### Point defects in crystals that contain nitrogen: computed defect formation energy, maximum shift of a host atom, outward shift of the neighbours and gap between filled and empty levels

Calculations with PBEsol, carried out in VASP 6.6.1, give the defect formation energy, maximum shift of a host atom, outward shift of the neighbours and gap between filled and empty levels of the 7 point defects in crystals that contain nitrogen listed below.

```
crystal     crystal structure                                             defect  defect formation energy (eV)  max. shift of a host atom (Å)  mean outward shift of neighbours (Å)  gap between filled and empty levels (eV)
Sc2AlIn2N5               C2/m                Al-on-In antisite, cell of 30 atoms                        -2.526                           0.21                                  -0.1                                      1.51
ScInN2                   Pmm2  In-on-Sc antisite (site 3 of 3), cell of 24 atoms                         4.184                           0.06                                   0.0                                      1.39
Si2GeN4                    Cc          N vacancy (site 1 of 4), cell of 27 atoms                         4.272                           0.34                                  -0.1                                      0.04
YSc3InN5                 Imm2         Sc vacancy (site 2 of 3), cell of 29 atoms                         9.443                           0.19                                   0.2                                      0.00
Sc2AlN3                 P-3m1         N vacancy (next to 6 Sc), cell of 23 atoms                         4.205                           0.05                                   0.0                                      0.00
Si3Ge3N8                   R3         N vacancy (next to 3 Ge), cell of 27 atoms                         2.670                           0.14                                  -0.1                                      0.00
Sc3InN4                  Cmmm                       In vacancy, cell of 31 atoms                         4.870                           0.10                                   0.1                                      0.00
```

A tendency can be seen for the outward shift of the neighbours to be larger in crystals whose defect formation energy is higher. Against this trend, the N vacancy in Si2GeN4 has a higher defect formation energy than the In-on-Sc antisite in ScInN2 (4.272 eV and 4.184 eV), but an outward shift of the neighbours that is smaller, -0.1 Å as opposed to 0.0 Å. Among these crystals, the highest defect formation energy belongs to the Sc vacancy in YSc3InN5 (9.443 eV) and the lowest defect formation energy to the Al-on-In antisite in Sc2AlIn2N5 (-2.526 eV). Here the defects carry no charge, and their energies are taken with the pure elements as the source and sink of atoms.